# Maximum gap near the Fermi level and maximum atomic spin moment of point defects in crystals that contain lithium

The maximum gap near the Fermi level and maximum atomic spin moment of 7 point defects in crystals that contain lithium are given below. Each value is a calculated result. The calculations used PBE in CP2K. A separate relaxation with PBEsol gave the crystal structures.

```
crystal    crystal structure                                                                    defect  max. gap near the Fermi level (eV)  max. spin moment of an atom (μB)
LiCrPBr                 P3m1                                                Se-doped, cell of 36 atoms                                0.31                               3.4
LiH2N                    I-4                                 H vacancy (site 1 of 2), cell of 31 atoms                                2.00                               0.9
LiCl                    R-3m  Cu interstitial, +1% biaxial strain in the (111) plane, cell of 33 atoms                                2.77                               0.6
LiNbO3                   R-3                                          H interstitial, cell of 41 atoms                                3.07                               0.5
Li2TaNbO6                 R3                                          F interstitial, cell of 41 atoms                                3.22                               0.2
LiI                 wurtzite                                                Se-doped, cell of 36 atoms                                3.74                               0.8
LiAlO2                  R-3m                            25% Cd, +1% biaxial strain in the (0001) plane                                4.07                               0.2
```

The maximum atomic spin moment mostly falls as the maximum gap near the Fermi level grows. A few crystals may break this pattern. Compare Se-doped LiI with the H interstitial in LiNbO3. The maximum gap near the Fermi level is larger for Se-doped LiI, at 3.74 eV against 3.07 eV. The maximum atomic spin moment of Se-doped LiI, 0.8 μB, is nevertheless larger than that of the H interstitial in LiNbO3, 0.5 μB.

Of all crystals here, LiAlO2 with 25% Cd has the largest maximum gap near the Fermi level. Its value is 4.07 eV. The smallest maximum gap near the Fermi level is that of Se-doped LiCrPBr, at 0.31 eV. 3 crystals contain oxygen. Their mean maximum gap near the Fermi level is 3.45 eV. The mean for the others is 2.21 eV.